Computed volume per atom and elastic constant C33 for crystals that contain thorium

Below are 7 crystals that contain thorium. The columns give their volume per atom and elastic constant C33. These values come from r2SCAN calculations in the unnamed code.

| crystal | volume per atom (Å³) | C33 (GPa) |
|---|---|---|
| ThPd2Ge2 (I4/mmm) | 18.9 | 200.3 |
| ThRb2F6 (P-62m) | 17.3 | 125.4 |
| ThAl8Pd4 (I4/mmm) | 16.4 | 246.3 |
| Th2GaH4 (I4/mcm) | 13.3 | 214.6 |
| Th5Sn3 (P6_3/mcm) | 31.3 | 136.7 |
| ThSb2 (P4/nmm) | 29.8 | 111.8 |
| Th2AlH4 (I4/mcm) | 13.6 | 218.2 |

Of all crystals here, Th5Sn3 has the largest volume per atom. Its value is 31.3 Å³. The smallest volume per atom is that of Th2GaH4, at 13.3 Å³. Crystals with a larger volume per atom mostly have a lower elastic constant C33. This is a tendency, not a strict rule. Compare ThAl8Pd4 with Th2GaH4. The volume per atom is larger for ThAl8Pd4, at 16.4 Å³ against 13.3 Å³. The elastic constant C33 of ThAl8Pd4, 246.3 GPa, is nevertheless higher than that of Th2GaH4, 214.6 GPa.